For each of 18 films that contain zirconium, the table gives the surface energy, ionisation energy, band gap and mean nearest-neighbour distance as calculated with r2SCAN in VASP 6.6.1.

| crystal | crystal structure | film | surface energy (J/m²) | ionisation energy (eV) | band gap (eV) | mean nearest-neighbour distance (Å) |
|---|---|---|---|---|---|---|
| ZrCoSb(110) | half-Heusler | 4.3 Å | 1.75 | 3.89 | 0.273 | 2.3930 |
| ZrSe2(100) | Pca2_1 | 13.3 Å | 0.80 | 4.35 | 1.121 | 2.6038 |
| ZrGeO4(010) | P2_1/c | 4.7 Å | 1.18 | 7.81 | 3.472 | 1.8570 |
| ZrSeO(100) | P4/nmm | 9.1 Å | 1.00 | 5.49 | 1.387 | 2.3576 |
| ZrSiC2(10-10) | P6_3mc | 14.2 Å | 1.05 | 3.08 | 0.246 | 1.9415 |
| ZrHfO4(010) | Pc | 15.7 Å | 1.53 | 7.59 | 4.254 | 2.0203 |
| ZrSiO4(110) | I4_1/amd | 4.7 Å | 1.42 | 8.09 | 4.360 | 1.7242 |
| Zr2HfS6(11-20) | P-3m1 | 4.7 Å | −0.06 | 5.41 | 0.628 | 2.4813 |
| Cs2ZrI6(111) | Fm-3m | 20.0 Å | 0.06 | 5.86 | 2.168 | 3.1485 |
| ZrS2(100) | Pca2_1 | 6.4 Å | 1.00 | 4.58 | 1.509 | 2.4259 |
| BaZrS3(100) | Pnma | 7.1 Å | 0.54 | 6.22 | 1.997 | 2.5679 |
| ZrTiO4(100) | Pmma | 5.8 Å | 0.94 | 6.70 | 2.652 | 1.9211 |
| Sr2ZrTiO6(100) | I4/m | 5.6 Å | 1.10 | 5.65 | 4.066 | 2.0157 |
| ZrSnS4(110) | Imma | 10.3 Å | 0.39 | 6.44 | 1.387 | 2.4537 |
| ZrSO(100) | P4/nmm | 9.0 Å | 0.98 | 6.18 | 1.943 | 2.2996 |
| CaZrNi2Sb2(11-20) | R3m | 8.7 Å | 1.33 | 3.79 | 0.263 | 2.5583 |
| ZrO2(100) | P4_2/mnm | 9.7 Å | 1.32 | 7.87 | 4.454 | 2.0150 |
| ZrHfTi2O8(010) | Imm2 | 10.1 Å | 1.03 | 7.43 | 2.180 | 1.9178 |

Where the ionisation energy is higher, the band gap is mostly larger too. The tendency does not hold for ZrSnS4(110) and Sr2ZrTiO6(100). With 6.44 eV against 5.65 eV, ZrSnS4(110) has the higher ionisation energy, but its band gap, 1.387 eV, is smaller than that of Sr2ZrTiO6(100), 4.066 eV. In this set, ZrSiO4(110) has the highest ionisation energy and ZrSiC2(10-10) the lowest ionisation energy, with values of 8.09 eV and 3.08 eV.